Crystals of space group R3m that contain selenium compared by effective hole mass and lattice parameter a

Below are the effective hole mass and lattice parameter a of 9 crystals of space group R3m that contain selenium. Each value was computed with LDA in SIESTA 5.4.2.

| crystal | hole mass (mₑ) | a (Å) |
|---|---|---|
| Mg5Se2S3 | 0.729 | 4.0709 |
| Mg5SeS4 | 0.688 | 4.0276 |
| CdPbSe2 | 0.516 | 4.3156 |
| Al2SeS | 0.446 | 3.6115 |
| Sc2Te2Se | 0.230 | 3.9666 |
| Zn5Te2SeS2 | 0.228 | 3.9867 |
| Ga4TeSe2S | 0.207 | 3.7883 |
| GaSe | 0.168 | 3.7480 |
| MgHgTeSe | 0.100 | 4.4307 |

Knowing the lattice parameter a of a crystal in this table does not allow a useful estimate of its effective hole mass. Of the crystals listed, MgHgTeSe has the largest lattice parameter a, 4.4307 Å, and Al2SeS has the smallest, 3.6115 Å.